# Calculated volume per atom and band gap for crystals of space group Pm that contain nitrogen

For 9 crystals of space group Pm that contain nitrogen, I give the volume per atom and band gap below. These are calculated values, obtained with optB88-vdW as implemented in CP2K.

| crystal | volume per atom (Å³) | band gap (eV) |
|---|---|---|
| GeSn5N8 | 16.42 | 0.179 |
| HfTiBrN2Cl | 18.93 | 1.203 |
| AlB7As2N6 | 12.66 | 0.000 |
| Hf5GeN8 | 15.23 | 1.280 |
| Si5GeN8 | 10.93 | 4.110 |
| SiGe3SnPbN8 | 13.81 | 0.703 |
| Hf2Ti2Br3N4Cl | 19.38 | 1.219 |
| AlB7P2N6 | 12.12 | 0.000 |
| AlGaIn2N4 | 13.56 | 0.745 |

There is no evident trend connecting the volume per atom with the band gap in these data. For the 3 entries that contain aluminium, the mean band gap comes to 0.248 eV. For the others it is 1.449 eV.